The table lists the net spin moments per atom of 7 crystals of space group I4/mmm, calculated with BLYP in SIESTA. Structures: relaxed with PBEsol before these calculations. No calculation is needed for the mean atomic mass: the formula gives it.

| crystal | mean atomic mass (u) | net moment per atom (μB) |
|---|---|---|
| Al3Co4 | 45 | 0.65 |
| MnCoNi4Pt2Mo8 | 94 | 0.09 |
| Fe2CoCu | 59 | 1.65 |
| Al3Fe4 | 43 | 1.10 |
| Ta2FeRuPb4O12 | 77 | 0.30 |
| Fe2NiPt5 | 143 | 1.11 |
| Ti2Co | 52 | 0.06 |

No clear link between net spin moment per atom and mean atomic mass appears in these values. The 4 crystals that contain iron average 1.04 μB in net spin moment per atom, the others 0.27 μB. The net spin moment per atom hardly separates Al3Fe4 (1.10 μB) from Fe2NiPt5 (1.11 μB), but the mean atomic mass does: 43 u against 143 u. Of all entries, Fe2CoCu has the largest net spin moment per atom, at 1.65 μB, while Ti2Co has the smallest, at 0.06 μB.